Computed density of states near the Fermi level, substitution energy and change in volume per atom for a set of sulfur-doped crystals

Listed in the table are the density of states near the Fermi level, substitution energy and change in volume per atom of 9 sulfur-doped crystals, computed with r2SCAN using the unnamed code.

| crystal | crystal structure | defect | DOS within 0.4 eV of the Fermi level (states/eV per atom) | substitution energy (eV) | change in volume (%) |
|---|---|---|---|---|---|
| Zr3NbN4 | Cmmm | S-doped, cell of 32 atoms | 0.33 | 2.30 | 3.313 |
| Mo3P2C | R32 | S-doped, cell of 24 atoms | 0.43 | -1.53 | 2.562 |
| CsO2 | I4/mmm | S-doped, −2% biaxial strain in the (001) plane, cell of 24 atoms | 1.17 | -0.52 | 2.492 |
| Hf3NbC4 | R-3m | S-doped, cell of 32 atoms | 0.21 | -0.28 | 2.363 |
| Zr3CN | R3c | S-doped, cell of 30 atoms | 0.54 | -1.31 | 2.238 |
| Ti4TaAl2C3 | R3m | S-doped, cell of 40 atoms | 0.35 | -0.07 | 1.438 |
| HfB2 | P6/mmm | S-doped, cell of 54 atoms | 0.17 | 5.25 | 1.156 |
| AlP | NiAs type | S-doped, cell of 48 atoms | 0.09 | -1.31 | 0.098 |
| In3Sb2P | P3m1 | S-doped, cell of 24 atoms | 0.12 | -0.34 | -1.312 |

A higher density of states near the Fermi level and a larger change in volume per atom tend to go together in these crystals, even if not every crystal fits the pattern. Look at S-doped Zr3CN and S-doped Zr3NbN4 to see that the rule is not strict: S-doped Zr3CN has a higher density of states near the Fermi level (0.54 states/eV per atom against 0.33 states/eV per atom), but a smaller change in volume per atom (2.238 % against 3.313 %). The change in volume per atom ranges from -1.312 % for S-doped In3Sb2P up to 3.313 % for S-doped Zr3NbN4.

The defect energies in this report are for neutral defects, with atoms exchanged with the pure elements.